**Results for sheets that contain gallium: mean nearest-neighbour distance, interlayer binding energy, band gap and layer spacing**

The values in this table come from r2SCAN+D3(BJ) calculations in GPAW and cover the mean nearest-neighbour distance, interlayer binding energy, band gap and layer spacing of 8 sheets that contain gallium.

| crystal | form | mean nearest-neighbour distance (Å) | binding energy of the two layers (J/m²) | band gap (eV) | layer spacing (Å) |
|---|---|---|---|---|---|
| GaS | parallel, S over S | 2.34 | 0.16 | 2.6 | 8.39 |
| GaSe | turned 180°, Se over a hollow | 2.45 | 0.25 | 2.1 | 8.02 |
| GaInSeS | parallel, Se over In | 2.49 | 0.25 | 1.7 | 8.12 |
| GaInTeSe | turned 180°, Te over Se | 2.63 | 0.15 | 1.6 | 9.21 |
| GaInSe2 | parallel, Se over Ga | 2.55 | 0.25 | 1.5 | 8.31 |
| Ga2TeSe | turned 180°, Se over Te | 2.50 | 0.15 | 1.4 | 8.97 |
| GaInTe2 | parallel, Te over a hollow | 2.68 | 0.23 | 1.2 | 8.74 |
| GaSb | parallel, Sb over Sb | 2.75 | 0.35 | 0.0 | 9.58 |

The layer spacing ranges from 8.02 Å for GaSe to 9.58 Å for GaSb. A larger mean nearest-neighbour distance tends to go with a larger layer spacing in this table. The tendency does not hold between GaInSeS and GaS: the mean nearest-neighbour distance is 2.49 Å for GaInSeS and 2.34 Å for GaS, but the layer spacing is 8.12 Å for GaInSeS and 8.39 Å for GaS, so GaInSeS has the smaller layer spacing. Averaged over the 3 crystals that contain tellurium, the layer spacing is 8.97 Å, compared with 8.48 Å for the rest.